# Table of minimum direct gap, mean nearest-neighbour distance and electron affinity across films that contain germanium

Using r2SCAN in VASP, we computed the minimum direct gap, mean nearest-neighbour distance and electron affinity of 14 films that contain germanium. The table summarizes what came out.

| crystal | crystal structure | film | minimum direct gap (eV) | mean nearest-neighbour distance (Å) | electron affinity (eV) |
|---|---|---|---|---|---|
| Ca2GeSn(010) | Amm2 | 4.6 Å | 0.3 | 2.891 | 2.674 |
| SiGeN2O(010) | Cc | 11.3 Å | 3.0 | 1.681 | 3.904 |
| GeO2(001) | P4_12_12 | 7.2 Å | 2.8 | 1.710 | 5.547 |
| CdCu2GeSe4(100) | I-42m | 14.3 Å | 0.8 | 2.387 | 4.989 |
| Ge5C(11-20) | P3m1 | 3.8 Å | 0.8 | 2.149 | 4.313 |
| GeSn2N4(010) | P2_1/m | 6.6 Å | 0.7 | 1.883 | 5.373 |
| Ge2BiSbTe5(010) | Cm | 6.1 Å | 1.0 | 2.771 | 3.673 |
| ZrGeO4(010) | P2_1/c | 4.7 Å | 3.5 | 1.857 | 4.341 |
| Sc2HfGeO7(010) | Cm | 8.8 Å | 4.5 | 1.876 | 2.552 |
| MgGeO2(001) | Pnma | 10.1 Å | 2.3 | 1.890 | 3.530 |
| Mg2Ge(111) | antifluorite | 14.7 Å | 1.3 | 2.725 | 2.595 |
| SiGeO4(001) | P2/c | 9.3 Å | 4.1 | 1.711 | 3.639 |
| TiGeO4(100) | P-42_1m | 4.6 Å | 3.6 | 1.814 | 4.970 |
| MgGeSb2(11-20) | P3m1 | 8.9 Å | 0.2 | 2.634 | 4.746 |

The minimum direct gap spans a range from 0.2 eV for MgGeSb2(11-20) up to 4.5 eV for Sc2HfGeO7(010). Sorting by minimum direct gap and by mean nearest-neighbour distance gives broadly opposite orders, since crystals with a larger minimum direct gap tend to have a smaller mean nearest-neighbour distance. When Sc2HfGeO7(010) and SiGeN2O(010) are compared, the tendency is reversed: Sc2HfGeO7(010) has the larger minimum direct gap, 4.5 eV against 3.0 eV, yet its mean nearest-neighbour distance is larger, 1.876 Å against 1.681 Å.